### Summary: effective hole mass, effective electron mass and band gap of crystals of space group Cm

I calculated the effective hole mass, effective electron mass and band gap of 15 crystals of space group Cm with PBEsol, using VASP 6.6.1, and the values are collected below. The band gaps here come from PBEsol, which usually gives values smaller than measured ones.

| crystal | hole mass (mₑ) | electron mass (mₑ) | band gap (eV) |
|---|---|---|---|
| Nb2SnPb3O9 | 1.85 | 0.956 | 1.16 |
| NaLuC4 | 3.44 | 0.849 | 2.09 |
| AlInB3N5 | 0.91 | 0.494 | 1.95 |
| Zn2GeO3 | 1.62 | 0.456 | 1.30 |
| Li3AlGaInO6 | 1.21 | 0.443 | 3.34 |
| YAl3P2N2 | 0.50 | 0.369 | 0.70 |
| Mg6ZnCdO8 | 1.14 | 0.295 | 2.07 |
| Mg2ZnCdS4 | 0.50 | 0.194 | 2.08 |
| Mg3Zn6Cd3Se8S4 | 0.38 | 0.123 | 1.14 |
| Al5In2Sb4AsP2 | 0.27 | 0.103 | 0.49 |
| Y2AlGaAs4 | 1.29 | 0.086 | 0.41 |
| AlGa4As3P2 | 0.17 | 0.077 | 1.16 |
| Al4GaInSb2As4 | 0.32 | 0.076 | 0.73 |
| MgZn3Hg2Te6 | 0.13 | 0.053 | 0.39 |
| ZnCd5Te3Se3 | 0.14 | 0.051 | 0.33 |

The effective hole mass and the effective electron mass tend to go together: a larger effective hole mass mostly comes with a larger effective electron mass. An exception to this tendency: Y2AlGaAs4 has an effective hole mass of 1.29 mₑ, above the 0.50 mₑ of YAl3P2N2, but its effective electron mass (0.086 mₑ) is smaller than that of YAl3P2N2 (0.369 mₑ).